A table of change in volume per atom and distance to the site's neighbours for boron-doped crystals

Here we look at 11 boron-doped crystals. For each one, the table gives the change in volume per atom and distance to the site's neighbours, calculated with PET-MAD-S 1.6 using UPET.

```
crystal    crystal structure                                                              defect  change in volume (%)  mean distance to neighbours (Å)
GaIn3Sb4               I-42m                                           B-doped, cell of 32 atoms                 −2.97                             2.35
Si3Ge5Sn2                 Cm                                           B-doped, cell of 30 atoms                 −2.96                             2.15
Si3Ge2                   R3m                                           B-doped, cell of 30 atoms                 −2.78                             2.10
WN                  wurtzite                                           B-doped, cell of 36 atoms                 −0.26                             2.42
TaC                   I4/mmm  B-doped, −1.6% biaxial strain in the (001) plane, cell of 32 atoms                  0.18                             2.20
W2C                    P-31m                                           B-doped, cell of 27 atoms                  0.48                             2.13
Ge3Sn2C                 P3m1                                           B-doped, cell of 24 atoms                  0.49                             2.05
TaNbC2                  R-3m                                           B-doped, cell of 28 atoms                  0.51                             2.22
MoN                  WC type                                           B-doped, cell of 36 atoms                  0.56                             2.21
TiC                rock salt                                           B-doped, cell of 32 atoms                  0.64                             2.22
Si2GeC                  P3m1                                           B-doped, cell of 48 atoms                  0.85                             2.06
```

The distance to the site's neighbours spans a range from 2.05 Å for B-doped Ge3Sn2C up to 2.42 Å for B-doped WN. These are the smallest and largest values in the table. It is natural to ask whether the change in volume per atom and the distance to the site's neighbours are linked. For the crystals in this table, there is no clear sign that they are. The 4 crystals that contain germanium have a mean distance to the site's neighbours of 2.09 Å, while the rest have a mean of 2.25 Å.